**Crystals of three elements, with calculated minimum direct gaps**

Calculations with revPBE in SIESTA 5.4.2 gave the minimum direct gaps of 10 crystals of three elements, which are collected in the table. Before these calculations, the structures were relaxed with PBEsol, which is not the method used here. The mean atomic mass in the table is not a result of the calculations. It follows directly from the chemical formula.

| crystal | structure | mean atomic mass (u) | minimum direct gap (eV) |
|---|---|---|---|
| InCuO2 | R-3m | 52.59 | 0.8 |
| Zr3HfO8 | P4/mmm | 48.35 | 3.4 |
| SiSn3O8 | Cmmm | 42.68 | 1.2 |
| YTaO4 | P2/c | 55.64 | 4.4 |
| BaTiO3 | R3m | 46.64 | 2.6 |
| B2PN | P3m1 | 16.65 | 1.0 |
| Sc4InN5 | C2/m | 36.47 | 1.4 |
| Si5GeN8 | I-4 | 23.22 | 3.9 |
| ZrHf3Se8 | Pmm2 | 104.87 | 0.4 |
| Sc3Al2N5 | I4/mmm | 25.89 | 0.3 |

The values of the mean atomic mass and of the minimum direct gap appear unrelated in this table. Of all entries, YTaO4 has the largest minimum direct gap (4.4 eV) and Sc3Al2N5 the smallest (0.3 eV).